Computed formation energy, maximum zone-centre phonon frequency without LO shift, mean nearest-neighbour distance and minimum optical phonon frequency for crystals that contain platinum

The table reports formation energy, maximum zone-centre phonon frequency without LO shift, mean nearest-neighbour distance and minimum optical phonon frequency for 6 crystals that contain platinum. These values were not measured but calculated, with vdW-DF-C09 in SIESTA 5.4.2.

\begin{tabular}{lrrrr}
\hline
crystal & formation energy (eV/atom) & max. phonon at Γ, no LO shift (cm⁻¹) & mean nearest-neighbour distance (Å) & min. optical phonon at Γ (cm⁻¹) \\
\hline
CoPtSeO (R3m) & -0.334 & 618 & 2.058 & 98.37 \\
HfPtSi (half-Heusler) & -1.001 & 273 & 2.624 & 186.67 \\
PtSi2 (fluorite) & -0.402 & 314 & 2.518 & 252.44 \\
HfPtS4 (P2/m) & -1.143 & 351 & 2.453 & -86.54 \\
PtSe2 (CdI2 type) & -0.297 & 219 & 2.544 & 166.23 \\
Al2CuPt (P-6m2) & -0.412 & 341 & 2.586 & 84.37 \\
\hline
\end{tabular}

In most cases, the mean nearest-neighbour distance is smaller where the maximum zone-centre phonon frequency without LO shift is higher. The tendency does not hold for HfPtSi and PtSe2. With a maximum zone-centre phonon frequency without LO shift of 273 cm⁻¹, HfPtSi exceeds PtSe2 (219 cm⁻¹), but its mean nearest-neighbour distance, 2.624 Å, is larger than that of PtSe2, 2.544 Å. Imaginary frequencies are given as negative values in the table. Their presence shows that the structure is unstable in this form.